This table holds the surface energy and band gap of 6 films that contain sulfur. The numbers come from r2SCAN calculations run in VASP 6.6.1.

```
crystal	crystal structure	film	surface energy (J/m²)	band gap (eV)
Pd4S(100)	P-42_1c	7.7 Å	1.36	0.0
HgS(110)	zinc blende	16.7 Å	0.22	0.5
BaMoS4(001)	I4_1/a	8.1 Å	0.18	1.6
Cd5HgS6(010)	Cm	6.3 Å	0.48	1.9
BPS4(100)	I-4	10.6 Å	0.65	2.4
Li2S(11-20)	P6_3/mmc	9.7 Å	0.53	3.8
```

Pd4S(100) has the highest surface energy in the table, with 1.36 J/m². BaMoS4(001) has the lowest surface energy, with 0.18 J/m². In this table, surface energy and band gap show no clear relation.